**Calculated band gaps for crystals that contain oxygen**

Below you find the band gaps for 8 crystals that contain oxygen. The numbers are calculated values. We used PBE+D3(BJ) in PySCF. The structures used here come from an earlier relaxation with PBEsol. The mean atomic mass is not a calculated result. It follows from the formula.

| crystal | structure | mean atomic mass (u) | band gap (eV) |
|---|---|---|---|
| AgAu3O2 | R-3m | 121.80 | 0.78 |
| Nd2O3 | P-3m1 | 67.30 | 2.66 |
| Li8Se3O | Pm-3m | 25.70 | 2.49 |
| Li2O | antifluorite | 9.96 | 5.25 |
| Cu3AgO2 | R-3m | 55.08 | 0.73 |
| LaAgSO | P4/nmm | 73.71 | 1.43 |
| Li8SeO3 | Pm-3m | 15.21 | 2.78 |
| ZnCdSn2O6 | R3 | 51.12 | 1.22 |

The mean atomic mass and the band gap mostly move in opposite directions here. Where the mean atomic mass is higher, the band gap is usually smaller. Take Nd2O3 and ZnCdSn2O6. The mean atomic mass of Nd2O3 is higher, 67.30 u against 51.12 u. But its band gap is larger, 2.66 eV against 1.22 eV.

As a rule, band gaps calculated with PBE+D3(BJ) fall short of measured band gaps.